### Surface energy, work function, density of states near the Fermi level and mean nearest-neighbour distance in films with (010) faces that contain molybdenum, calculated values

For 8 films with (010) faces that contain molybdenum, the table gives the surface energy, work function, density of states near the Fermi level and mean nearest-neighbour distance as calculated with PBEsol using VASP.

| crystal | crystal structure | film | surface energy (J/m²) | work function (eV) | DOS within 0.2 eV of the Fermi level (states/eV per atom) | mean nearest-neighbour distance (Å) |
|---|---|---|---|---|---|---|
| TaW2Mo(010) | Cmm2 | 4.5 Å | 3.170 | 4.7 | 1.02 | 2.58 |
| VMo3(010) | Cmmm | 6.6 Å | 3.169 | 4.8 | 1.11 | 2.61 |
| WMo2(010) | Fmmm | 4.4 Å | 3.136 | 4.6 | 1.03 | 2.56 |
| NbMo2(010) | Fmmm | 6.8 Å | 2.991 | 4.7 | 1.05 | 2.70 |
| ZrIr2MoSi2(010) | Pmc2_1 | 14.5 Å | 2.794 | 3.9 | 0.70 | 2.47 |
| TiMo(010) | Cmmm | 13.9 Å | 2.406 | 4.7 | 1.16 | 2.64 |
| Ta2WMoSi8(010) | Cmm2 | 8.0 Å | 2.398 | 4.3 | 0.50 | 2.53 |
| AgMo(010) | P2_1/m | 8.2 Å | 2.017 | 4.5 | 0.61 | 2.51 |

- NbMo2(010) has the largest mean nearest-neighbour distance in the table (2.70 Å). The smallest belongs to ZrIr2MoSi2(010) (2.47 Å).
- Crystals with a larger mean nearest-neighbour distance tend to have a larger work function, though not in every case.
- One exception is NbMo2(010). It has a larger mean nearest-neighbour distance than VMo3(010), 2.70 Å against 2.61 Å, but a smaller work function, 4.7 eV against 4.8 eV.